This table gives calculated values of the lattice parameter a, formation energy and density for 8 crystals of space group I-42m that contain nitrogen. The calculations were carried out with PET-MAD-S 1.6 in UPET. The mean atomic mass is derived from the composition given by the formula, not from any calculation.

| crystal | mean atomic mass (u) | a (Å) | formation energy (eV/atom) | density (g/cm³) |
|---|---|---|---|---|
| Al2GaBN4 | 23.82 | 4.24 | -1.16 | 4.2 |
| ScAlIn2N4 | 44.70 | 4.83 | -0.89 | 5.3 |
| YAlIn2N4 | 50.19 | 4.99 | -0.83 | 5.7 |
| Al2GaAsN4 | 31.83 | 4.52 | -0.58 | 4.6 |
| AlGaIn2N4 | 47.80 | 4.68 | -0.58 | 6.1 |
| AlIn2BN4 | 40.43 | 4.45 | -0.47 | 5.9 |
| Ga4AsPN2 | 51.60 | 5.01 | -0.28 | 5.4 |
| AlIn2AsN4 | 48.45 | 4.85 | -0.10 | 5.8 |

The values of lattice parameter a span the interval between Al2GaBN4, at 4.24 Å, and Ga4AsPN2, at 5.01 Å. A higher mean atomic mass usually goes together with a larger lattice parameter a in this table. Not every pair follows this rule. With 47.80 u against 44.70 u, AlGaIn2N4 has a higher mean atomic mass than ScAlIn2N4, but its lattice parameter a is smaller: 4.68 Å compared with 4.83 Å.